### Table of surface energy, work function and mean nearest-neighbour distance: films with (100) faces

The table lists the surface energy, work function and mean nearest-neighbour distance of 9 films with (100) faces, calculated with r2SCAN in VASP.

```
crystal,crystal structure,film,surface energy (J/m²),work function (eV),mean nearest-neighbour distance (Å)
TiW3(100),C2/m,8.9 Å,3.166,4.838,2.68
Ti5MoN6(100),C2/m,8.9 Å,2.801,3.225,2.05
Ti2Cu(100),I4/mmm,7.2 Å,2.299,3.490,2.66
GaRu3(100),I4/mmm,3.7 Å,2.254,4.746,2.49
TiSiGe(100),Fdd2,6.1 Å,1.881,4.075,2.51
TiSi(100),Cmmm,3.6 Å,1.654,3.763,2.67
LaPd2Ge2(100),I4/mmm,8.7 Å,1.259,4.006,2.62
Al2Ni(100),C2/m,19.3 Å,1.149,4.490,2.48
TiNbO4(100),Cmmm,9.9 Å,1.021,4.738,1.92
```

The work function does not follow the surface energy in any clear way here. For Ti2Cu(100), the surface energy is 2.299 J/m² and the work function 3.490 eV. For GaRu3(100), these are 2.254 J/m² and 4.746 eV, close in the first but not in the second.